### Table of band gap and mean nearest-neighbour distance for crystals of space group R3m that contain antimony

Listed here are band gap and mean nearest-neighbour distance for 9 crystals of space group R3m that contain antimony. They were obtained from calculations with VASP at the r2SCAN+D3(BJ) level.

```
crystal         band gap (eV)  mean nearest-neighbour distance (Å)
BiSbS3                    0.8                                 2.73
Sc4Sb3AsTe4Se8            0.7                                 2.74
AlGa3Sb4                  0.6                                 2.64
Sb2TeSe2                  0.5                                 2.90
Sc3SbTe6                  0.2                                 2.90
GaBiSb2Te6                0.0                                 2.98
HgSbAs                    0.0                                 2.90
Ga5Sb3As2                 0.0                                 2.53
InBSb2                    0.0                                 2.43
```

The band gap and the mean nearest-neighbour distance show no consistent trend with respect to each other here.